## Crystals that contain silicon: shear modulus and elastic constant C44

The table lists the shear modulus and elastic constant C44 of 19 crystals that contain silicon. All values were calculated with PBEsol in the unnamed plane-wave code.

| crystal | structure | shear modulus (GPa) | C44 (GPa) |
|---|---|---|---|
| HfMo2SiC4 | P3m1 | 51 | 46.39 |
| Si3Sn | P3m1 | 41 | 35.41 |
| SiGe9 | I-4m2 | 51 | 62.00 |
| Si7Sn3 | R3m | 41 | 39.01 |
| ThGaSi | I-4m2 | 51 | 59.42 |
| TaMo2SiC4 | P3m1 | 58 | 67.98 |
| Ni2Pd2SiGe | P4mm | 68 | 70.97 |
| NbMoSi | P-62m | 121 | 143.88 |
| NbWSi2C4 | P3m1 | 54 | 13.41 |
| ZnSiO3 | R-3 | 68 | 26.09 |
| ThRu2Si2 | I4/mmm | 93 | 93.70 |
| Nb6AlSiC4 | P-6m2 | 137 | 171.69 |
| Au2HgSiTe4 | I-42m | 16 | 24.30 |
| NiIr2Si6 | I4/mmm | 40 | 63.41 |
| TaWSi2C4 | P3m1 | 89 | 52.69 |
| HfTiSi | P4/nmm | 70 | 95.18 |
| Cu2SiSnP4 | I-4 | 21 | 31.49 |
| HfNiSi | half-Heusler | 94 | 93.46 |
| Li2CdSiTe4 | I-42m | 10 | 9.50 |

The highest shear modulus belongs to Nb6AlSiC4, at 137 GPa. The lowest shear modulus belongs to Li2CdSiTe4, at 10 GPa. In most cases a higher elastic constant C44 goes with a higher shear modulus. This is a tendency, not a law. Not every pair fits. For NiIr2Si6 the elastic constant C44 is 63.41 GPa and the shear modulus is 40 GPa. For ZnSiO3 they are 26.09 GPa and 68 GPa. The shear modulus of NiIr2Si6 is lower, although its elastic constant C44 is higher. For the 3 crystals that contain niobium, the shear modulus averages 104 GPa. The remaining crystals average 54 GPa.